# Computed elastic constant C13, Young's modulus and elastic constant C33 for crystals of three elements

Below are calculated values for 13 crystals of three elements. The table gives the elastic constant C13, Young's modulus and elastic constant C33, computed with PET-MAD-S 1.6 in UPET. Unlike the other columns, the mean atomic mass was not calculated. It is taken from the formula.

```
crystal            mean atomic mass (u)  C13 (GPa)  Young's modulus (GPa)  C33 (GPa)
ZrMoN2 (P-3m1)                    53.80      222.7                  371.2      531.3
Si3GeC2 (I-4m2)                   30.15      108.8                  243.2      294.5
TiVGe2 (R-3m)                     61.02       87.0                  162.9      162.4
Hg3Pt2Sn (R3m)                   185.11       82.5                   29.2      100.7
ZnHg4Se5 (I-4m2)                 126.26       43.5                   44.1       65.1
Hg5SeS4 (R3m)                    121.02       38.7                   34.6       80.1
Pb6As3P (R-3m)                   149.89       36.9                   12.5       41.5
Zn3CdSe4 (P3m1)                   78.05       34.5                   63.7      111.5
Al5As4P (R3m)                     46.56       34.2                  102.6      142.2
Li3AuBr4 (I4/mmm)                 67.18       19.5                   35.9       36.0
SrHfCl2 (P-3m1)                   84.25       16.5                   83.5       70.4
KLaTe2 (R-3m)                    108.30       15.4                   39.0       36.2
Rb2CdI4 (I4/mmm)                 112.99        7.0                   10.4       26.2
```

Crystals with a higher elastic constant C33 mostly have a higher Young's modulus as well. Hg3Pt2Sn and ZnHg4Se5 break the tendency. With 100.7 GPa, Hg3Pt2Sn has a higher elastic constant C33 than ZnHg4Se5, which has 65.1 GPa. Yet the Young's modulus of Hg3Pt2Sn, 29.2 GPa, is lower than that of ZnHg4Se5, 44.1 GPa.